We calculate band gap and formation energy for 16 crystals of space group Cmcm that contain sulfur with r2SCAN, using the unnamed code, and list them below. The atomic mass column needs no calculation. Each value derives from the formula.

```
crystal,band gap (eV),mean atomic mass (u),formation energy (eV/atom)
BaPdS2O,0.0,64.77,-1.205
Cu2S,0.0,53.05,-0.216
Cu3Se2S,0.0,63.44,-0.247
SrNiS2O,0.0,45.29,-1.297
CaPdS2O,0.0,45.32,-1.053
SrPdS2O,0.0,54.83,-1.147
Ni3Se2S,0.0,61.01,-0.198
SrNiSO2,0.3,42.07,-1.527
SrPtS2O,0.5,72.56,-1.183
BaCdSO,2.2,74.45,-1.846
KAuS,2.4,89.38,-0.892
BaCaSO,2.6,56.37,-2.538
BaZnSO,2.7,62.69,-2.062
BaMgSO,3.0,52.42,-2.494
Mg3SeS2,3.7,36.00,-1.582
CaSO4,6.9,22.69,-2.399
```

The mean band gap is 3.2 eV for the 3 crystals that contain calcium and 1.1 eV for all others. As a rule, where the formation energy is higher, the band gap is smaller. Exceptions exist, among them KAuS and SrNiS2O. The formation energy of KAuS is higher (-0.892 eV/atom versus -1.297 eV/atom), while its band gap is larger (2.4 eV versus 0.0 eV).